We calculate the density, formation energy and volume per atom of 8 crystals of space group P31m with MACE-MPA-0 in MACE and collect the values in the table below.

```
crystal,density (g/cm³),formation energy (eV/atom),volume per atom (Å³)
Mg6Te5Se,3.61,-0.96,33.11
Al3B3SbP2N3,3.68,-0.55,12.75
NaLi2Ga3Se3S3,4.22,-0.78,18.99
Mg3Hg3SeS5,4.91,-0.77,25.75
Al2Ga3SbAs3N3,5.04,-0.15,17.91
In6SbAs5,5.34,-0.23,30.69
Cd5CuO6,6.21,-1.01,16.09
Cd2BiPTe6,6.38,-0.09,32.03
```

The table reveals no clear link between the volume per atom and the formation energy. Of all entries, Mg6Te5Se reaches the largest volume per atom (33.11 Å³), while Al3B3SbP2N3 stays at the smallest (12.75 Å³). Whether every one of these crystals can be made remains open, since calculations of this kind do not show it. Some exist only on paper.